We calculated the maximum zone-centre phonon frequency without LO shift and lattice parameter a of 8 crystals of space group P-3m1 that contain phosphorus. The method was SevenNet-l3i5, and the program was SevenNet. The results are in the table. The mean atomic mass in the table followed directly from each formula.

```
crystal	max. phonon at Γ, no LO shift (cm⁻¹)	mean atomic mass (u)	a (Å)
Nb4BPO2	779	55.68	3.0459
Nb4BPS2	570	59.69	3.3726
Nb4BPTe2	490	83.58	3.6258
ReMoP2	432	86.03	3.2766
Li3Bi2PS6	425	55.18	3.8554
MnNiP2	285	43.89	3.3291
SrCa2P2	253	45.94	4.7222
SrCd2P2	234	74.88	4.3946
```

A higher maximum zone-centre phonon frequency without LO shift generally went with a smaller lattice parameter a. This was a tendency, not a strict rule. Compare Nb4BPS2 with ReMoP2. The maximum zone-centre phonon frequency without LO shift of Nb4BPS2 was 570 cm⁻¹, that of ReMoP2 was 432 cm⁻¹. The lattice parameter a came to 3.3726 Å and 3.2766 Å. So the lattice parameter a of Nb4BPS2 was larger, against the tendency. The maximum zone-centre phonon frequency without LO shift was highest for Nb4BPO2 (779 cm⁻¹) and lowest for SrCd2P2 (234 cm⁻¹). The 3 crystals that contain niobium had a mean maximum zone-centre phonon frequency without LO shift of 613 cm⁻¹. The others averaged 326 cm⁻¹.